Outward shift of the neighbours and defect formation energy of point defects in crystals that contain selenium

Listed below are 15 point defects in crystals that contain selenium together with their outward shift of the neighbours and defect formation energy. All values were obtained from rVV10 calculations performed in the unnamed plane-wave code.

| crystal | crystal structure | defect | mean outward shift of neighbours (Å) | defect formation energy (eV) |
|---|---|---|---|---|
| GaIn3Se3S | P3m1 | S vacancy, cell of 31 atoms | -0.234 | 2.47 |
| PtMo3Se8 | Pmm2 | Mo vacancy (site 2 of 3), cell of 23 atoms | -0.223 | 2.00 |
| GeSb2Se4 | R3m | Se vacancy (site 2 of 4), cell of 27 atoms | -0.091 | 1.53 |
| GeSnSe2 | Pmc2_1 | Ge vacancy, cell of 31 atoms | -0.010 | 1.63 |
| WMoTe2Se2 | P3m1 | Mo-on-W antisite (site 1 of 2), cell of 36 atoms | -0.001 | -0.54 |
| Zr4Te3Se3S2 | P3m1 | Zr vacancy (site 1 of 4), cell of 47 atoms | 0.003 | 4.03 |
| TiSe2 | P6_3mc | Ti vacancy, cell of 23 atoms | 0.007 | 4.40 |
| MnSb2Se4 | C2/m | Mn vacancy (site 2 of 2), cell of 27 atoms | 0.013 | 0.56 |
| W4Te7Se | P3m1 | W vacancy (site 4 of 4), cell of 35 atoms | 0.024 | 2.51 |
| PdSe2 | Pbca | Pd-on-Se antisite, cell of 24 atoms | 0.034 | 0.44 |
| Zr2Hf3Se7S3 | P3m1 | Se-on-S antisite (site 3 of 3), cell of 45 atoms | 0.048 | 0.62 |
| GeSb2Te2Se2 | R3m | Sb vacancy (next to 6 Se), cell of 27 atoms | 0.065 | 1.29 |
| Mo4Te5Se3 | Pm | Mo vacancy (site 2 of 4), cell of 23 atoms | 0.080 | 1.99 |
| Mo2TeSeS2 | P3m1 | Se-on-Mo antisite (next to 3 S and 3 Te), cell of 24 atoms | 0.161 | 4.13 |
| Hf4TiSe10 | P-3m1 | Se vacancy (site 1 of 5), cell of 44 atoms | 0.306 | 3.49 |

The outward shift of the neighbours ranges from -0.234 Å for the S vacancy in GaIn3Se3S to 0.306 Å for the Se vacancy in Hf4TiSe10. The values of the outward shift of the neighbours and of the defect formation energy appear unrelated across these crystals. The defects are neutral, and their energies are for atoms exchanged with the pure elements.